**Computed maximum shift of a host atom and defect formation energy of selected boron interstitials**

This table lists the maximum shift of a host atom and defect formation energy of 10 boron interstitials, calculated with PET-OMat-S in UPET.

| crystal | crystal structure | defect | max. shift of a host atom (Å) | defect formation energy (eV) |
|---|---|---|---|---|
| Zr2Co21B6 | Fm-3m | B interstitial, cell of 30 atoms | 0.047 | -0.196 |
| MoC | WC type | B interstitial, cell of 37 atoms | 0.059 | 1.099 |
| Cu | hcp | B interstitial, cell of 37 atoms | 0.142 | 1.478 |
| VMo3N4 | P-3m1 | B interstitial, cell of 33 atoms | 0.153 | 3.998 |
| WGe2 | I4/mmm | B interstitial, cell of 28 atoms | 0.255 | 3.010 |
| NaGa4 | I4/mmm | B interstitial, cell of 26 atoms | 0.545 | 2.251 |
| B2PN | R3m | B interstitial, cell of 29 atoms | 0.740 | 2.062 |
| YB2 | P6/mmm | B interstitial, −1% biaxial strain in the (0001) plane, cell of 37 atoms | 0.900 | 3.074 |
| Nb3C2I | P-3m1 | B interstitial, cell of 25 atoms | 1.488 | 1.883 |
| FeN | I-4m2 | B interstitial, +2.4% biaxial strain in the (001) plane, cell of 33 atoms | 1.588 | 0.834 |

The defect formation energy does not follow the maximum shift of a host atom in any evident way within this set. All defects in this set are neutral. Their energies refer to exchange of atoms with the pure elements.